This report covers 7 films with (11-20) faces. For each of them I calculated the density of states near the Fermi level and work function with LDA in SIESTA, and the table gives the values. For the structures I used geometries previously relaxed with r2SCAN.

\begin{tabular}{lrrrr}
\hline
crystal & crystal structure & film & DOS within 0.2 eV of the Fermi level (states/eV per atom) & work function (eV) \\
\hline
AgRu(11-20) & R-3m & 6.8 Å & 1.2 & 4.552 \\
In2TeSe(11-20) & R-3m & 4.2 Å & 0.5 & 5.027 \\
CuAuSn2(11-20) & P312 & 7.3 Å & 0.5 & 4.376 \\
CuAuSnBi(11-20) & P3m1 & 4.4 Å & 0.4 & 4.464 \\
In2AsP(11-20) & R-3m & 7.8 Å & 0.4 & 4.926 \\
Al6Cu3Ir(11-20) & P3m1 & 8.3 Å & 0.3 & 4.628 \\
Ag(11-20) & R-3m & 5.7 Å & 0.4 & 4.357 \\
\hline
\end{tabular}

Knowing the work function of a crystal here tells me little about its density of states near the Fermi level. I find the largest work function for In2TeSe(11-20), at 5.027 eV, and the smallest work function for Ag(11-20), at 4.357 eV.